### Crystals of space group Pnnm and their mean nearest-neighbour distance and lattice parameter c

Below are the mean nearest-neighbour distance and lattice parameter c of 7 crystals of space group Pnnm. All values come from SevenNet-l3i5 calculations run in SevenNet 0.13.0.

\begin{tabular}{lrr}
\hline
crystal & mean nearest-neighbour distance (Å) & c (Å) \\
\hline
FeB4 & 1.7539 & 3.0806 \\
Fe2C & 1.9162 & 2.8264 \\
RuS2 & 2.2764 & 3.5901 \\
RuP2 & 2.2876 & 2.9113 \\
AuPtGe2 & 2.6168 & 3.9217 \\
RuSb2 & 2.6526 & 3.2483 \\
La4Te3N2 & 2.6883 & 4.1994 \\
\hline
\end{tabular}

Where the mean nearest-neighbour distance is larger, the lattice parameter c is usually larger too. Against this trend, Fe2C has a larger mean nearest-neighbour distance than FeB4 (1.9162 Å and 1.7539 Å), but its lattice parameter c of 2.8264 Å is smaller than the 3.0806 Å of FeB4. Among these crystals, La4Te3N2 has the largest lattice parameter c (4.1994 Å) and Fe2C the smallest (2.8264 Å).